The following table reports calculated values of the density, lattice parameter a and formation energy for 9 crystals of space group P3m1 that contain arsenic, obtained at the PBE+D3(BJ) level in the unnamed plane-wave code. The mean atomic mass requires no calculation, since it is fixed by the formula of each crystal.

\begin{tabular}{lrrrr}
\hline
crystal & density (g/cm³) & mean atomic mass (u) & a (Å) & formation energy (eV/atom) \\
\hline
BiAsTe2 & 7.6 & 134.78 & 4.215 & -0.0825 \\
Al2SbAs & 4.0 & 62.66 & 4.163 & -0.2063 \\
BiAsSe2 & 7.2 & 110.46 & 4.000 & -0.1883 \\
Y2Bi2AsCl & 6.8 & 117.69 & 3.895 & -0.7328 \\
BiAsS2 & 6.2 & 87.01 & 3.874 & -0.2349 \\
LiAsO2 & 3.6 & 28.46 & 3.623 & -1.4069 \\
TiAsCl & 4.3 & 52.75 & 3.459 & -0.9239 \\
Al3B5As8 & 4.6 & 45.90 & 3.400 & 0.2226 \\
Al2AsN & 4.2 & 35.72 & 3.041 & -0.4199 \\
\hline
\end{tabular}

The data suggest that the density is generally higher in crystals whose mean atomic mass is higher. One pair that goes against it is Al2SbAs and Al3B5As8. Although Al2SbAs has the higher mean atomic mass, 62.66 u compared with 45.90 u, its density of 4.0 g/cm³ is lower than the 4.6 g/cm³ of Al3B5As8.

Since density is the mean atomic mass divided by the volume per atom, the lower density of Al2SbAs relative to Al3B5As8 despite its heavier atoms is accounted for by their larger volume per atom, 25.8 Å³ against 16.4 Å³. For the 4 crystals that contain bismuth, the mean density comes to 7.0 g/cm³, and for the remaining crystals to 4.1 g/cm³. The density climbs at each step through BiAsS2 6.2 g/cm³, BiAsSe2 7.2 g/cm³, BiAsTe2 7.6 g/cm³, a series in which only one element moves down its group. Of the crystals in the table, BiAsTe2 has the highest density, at 7.6 g/cm³, while LiAsO2 has the lowest, at 3.6 g/cm³.